This table gives calculated values of volume per atom, minimum optical phonon frequency and band gap for 8 crystals that contain calcium. The calculations were done with PBE in VASP 6.6.1. Only the mean atomic mass column was not calculated in this way: it is taken from the formula.

\begin{tabular}{lrrrrr}
\hline
crystal & structure & volume per atom (Å³) & min. optical phonon at Γ (cm⁻¹) & mean atomic mass (u) & band gap (eV) \\
\hline
CaMg2N2 & P-3m1 & 13.394 & 177 & 23.3 & 2.0 \\
CaPd2Si2 & I4/mmm & 17.706 & 108 & 61.8 & 0.0 \\
CaAgAs & P-62m & 21.821 & 71 & 74.3 & 0.0 \\
Ca2ScTaO6 & Pmm2 & 13.542 & 54 & 40.2 & 2.9 \\
Na2Ca2SbAs & P4mm & 32.930 & -55 & 53.8 & 0.9 \\
Ca2MgMoO6 & I4/m & 11.837 & -127 & 29.6 & 2.4 \\
CaBe3O4 & P-62c & 10.003 & -140 & 16.4 & 3.9 \\
Ca4ZnO5 & I4/mmm & 13.450 & -165 & 30.6 & 2.4 \\
\hline
\end{tabular}

In most cases, a crystal whose mean atomic mass is higher has a smaller band gap. Not every pair follows this. The band gap of Ca2ScTaO6 (2.9 eV) is larger than that of CaMg2N2 (2.0 eV), even though Ca2ScTaO6 has a higher mean atomic mass, 40.2 u against 23.3 u. If we pick out the 4 crystals that contain oxygen, their average band gap is 2.9 eV. For the others, it is 0.7 eV.

Look out for any negative numbers in this table. By convention, a negative phonon frequency represents an imaginary one, and that means the structure is not stable as it stands. It is worth remembering that not all of these crystals need to be makeable, and calculations of this kind cannot tell us which are. Some exist only on paper.